# Computed density of states near the Fermi level and mean nearest-neighbour distance for films that contain iridium

For 8 films that contain iridium, we calculated the density of states near the Fermi level and mean nearest-neighbour distance with PBE in VASP 6.6.1, and the results are collected in the table below.

| crystal | crystal structure | film | DOS within 0.2 eV of the Fermi level (states/eV per atom) | mean nearest-neighbour distance (Å) |
|---|---|---|---|---|
| CoNi2IrSi4(010) | – | 12 Å, Co at the surface | 0.47 | 2.2997 |
| IrTe2(001) | Pa-3 | 9.8 Å | 0.54 | 2.6341 |
| CoIrSi2(010) | Pmc2_1 | 6.2 Å | 0.54 | 2.2743 |
| Co2IrRuSi4(100) | – | 9 Å, Ir at the surface | 0.68 | 2.3150 |
| Nb2Ni3Ir3(111) | – | 9 Å, Ni at the surface | 0.78 | 2.5409 |
| IrRu(001) | Pmmn | 14.2 Å | 1.24 | 2.6498 |
| PtIr(100) | C2/m | 13.5 Å | 1.42 | 2.6934 |
| Pd3Ir2(001) | – | 10 Å, Ir at the surface | 1.65 | 2.7107 |

Among the crystals listed, the largest mean nearest-neighbour distance is found for Pd3Ir2(001), at 2.7107 Å, while CoIrSi2(010) has the smallest, at 2.2743 Å. A higher density of states near the Fermi level is, for most entries, accompanied by a larger mean nearest-neighbour distance. Exceptions do occur. Co2IrRuSi4(100) has a higher density of states near the Fermi level than IrTe2(001) (0.68 states/eV per atom against 0.54 states/eV per atom), yet its mean nearest-neighbour distance is smaller (2.3150 Å against 2.6341 Å).